**Minimum direct gaps of crystals of two elements**

We ran HSEsol in VASP 6.6.1 on 8 crystals of two elements. What came out is the minimum direct gaps you see in the table. One thing to know: the crystal structures came from an earlier relaxation with r2SCAN+D3(BJ). The mean atomic mass is here for reference. It's fixed by the formula, not computed.

| crystal | structure | mean atomic mass (u) | minimum direct gap (eV) |
|---|---|---|---|
| WSe2 | P6_3/mmc | 113.9 | 1.93 |
| GaTe | C2/m | 98.7 | 1.57 |
| ZrSe2 | CdI2 type | 83.1 | 1.77 |
| PBr5 | P4/nmm | 71.7 | 0.68 |
| ZrS2 | CdI2 type | 51.8 | 2.33 |
| PCl5 | P4/nmm | 34.7 | 2.47 |
| CuF2 | Pbca | 33.8 | 4.82 |
| RuO4 | C2/c | 33.0 | 3.56 |

The minimum direct gap runs from 0.68 eV for PBr5 up to 4.82 eV for CuF2. The mean atomic mass and the minimum direct gap mostly pull in opposite directions. The crystals with the higher mean atomic mass tend to have the smaller minimum direct gap. The trend isn't perfect. Compare WSe2 with PBr5. Mean atomic mass: 113.9 u and 71.7 u. Minimum direct gap: 1.93 eV and 0.68 eV. So WSe2 has the higher mean atomic mass, but its minimum direct gap is larger.